Computed volume per atom, lattice parameter b and formation energy for crystals of space group Ama2 that contain iron

Calculations with PBE in VASP gave the volume per atom, lattice parameter b and formation energy of 6 crystals of space group Ama2 that contain iron, which are listed in the table. The mean atomic mass in the table was not a calculated result but followed from the formula.

```
crystal       volume per atom (Å³)  mean atomic mass (u)  b (Å)  formation energy (eV/atom)
PrFe3Ni6As5                  14.43                  69.0  12.11                      −0.358
VFe2Sn                       14.51                  70.3   9.64                       0.034
Mn2FeSn                      13.78                  71.1   9.43                       0.089
Mn2FeGe                      11.93                  59.6   8.94                      −0.085
Sc2In9Fe3                    20.66                  92.2   8.15                       0.006
Tb2Mg4Al5Fe3                 18.35                  51.3   8.11                      −0.108
```

A higher mean atomic mass tended to go with a higher formation energy. PrFe3Ni6As5 (mean atomic mass 69.0 u, formation energy −0.358 eV/atom) and Mn2FeGe (mean atomic mass 59.6 u, formation energy −0.085 eV/atom) did not fit: the crystal with the higher mean atomic mass had the lower formation energy. Of all entries, Mn2FeSn gave the highest formation energy (0.089 eV/atom) and PrFe3Ni6As5 the lowest (−0.358 eV/atom).